Crystals that contain niobium: mean nearest-neighbour distance and density

Calculations with MACE-MPA-0 in MACE gave the mean nearest-neighbour distance and density of 8 crystals that contain niobium. The table shows the results. The mean atomic mass comes from the chemical formula, not from the calculations.

```
crystal                    mean nearest-neighbour distance (Å)  mean atomic mass (u)  density (g/cm³)
Nb2W (Fmmm)                                              2.800                 123.2           11.738
TaNb2Co8Ni (Pmm2)                                        2.567                  74.7           10.177
Ta3Nb4VN8 (Cm)                                           2.189                  67.3           10.442
TiNbCu4 (F-43m)                                          2.592                  65.8            7.848
Sr4Ti2TaNbO12 (I4/mmm)                                   2.141                  45.6            5.838
RbNbO3 (cubic perovskite)                                2.221                  45.3            5.447
NbAl5 (P6_322)                                           2.774                  38.0            3.977
Na3NbH6O7 (R3)                                           1.482                  16.5            2.604
```

The density tends to follow the mean atomic mass. When the mean atomic mass is higher, the density is mostly higher. TaNb2Co8Ni and Ta3Nb4VN8 go against this trend. TaNb2Co8Ni has the higher mean atomic mass of the two, 74.7 u against 67.3 u. Yet its density is lower: 10.177 g/cm³ against 10.442 g/cm³. The density ranges from 2.604 g/cm³ for Na3NbH6O7 to 11.738 g/cm³ for Nb2W. Crystals that contain oxygen number 3. On average their density is 4.630 g/cm³, against 8.836 g/cm³ for the others.